The band gaps in this table come from r2SCAN calculations in Quantum ESPRESSO and cover 6 crystals of space group R-3m. All structures come from an earlier relaxation with PBE. Mean atomic masses are not from the calculations but from the formulas.

```
crystal   band gap (eV)  mean atomic mass (u)
AgAu              0.000                   152
Ru3Mo2            0.000                    99
Ca2Hg3Si          0.000                   118
CuAg7O4           0.165                    74
Rb2O              0.407                    62
MgSiN2            4.788                    20
```

I see a general tendency for a higher mean atomic mass to go with a smaller band gap.